Here 6 crystals of space group R32 that contain tin are listed with mean nearest-neighbour distance, band gap and lattice parameter c. These values were calculated in SIESTA 5.4.2 with LDA.

| crystal | mean nearest-neighbour distance (Å) | band gap (eV) | c (Å) |
|---|---|---|---|
| ZnSnO3 | 2.0239 | 1.1 | 14.04 |
| MgSnO3 | 2.0401 | 2.2 | 14.08 |
| CdSnO3 | 2.1105 | 0.4 | 14.21 |
| Au5Sn | 2.8840 | 0.0 | 14.31 |
| In5Sn | 3.2664 | 0.0 | 16.13 |
| SnSb5 | 3.1801 | 0.0 | 16.36 |

The table shows a tendency. As the mean nearest-neighbour distance grows, the lattice parameter c mostly grows as well. The tendency fails for In5Sn and SnSb5. The mean nearest-neighbour distance is 3.2664 Å for In5Sn and 3.1801 Å for SnSb5. The lattice parameter c is 16.13 Å for In5Sn and 16.36 Å for SnSb5, so that of In5Sn is smaller. Averaged over the 3 crystals that contain oxygen, the lattice parameter c is 14.11 Å. Averaged over the others, it is 15.60 Å.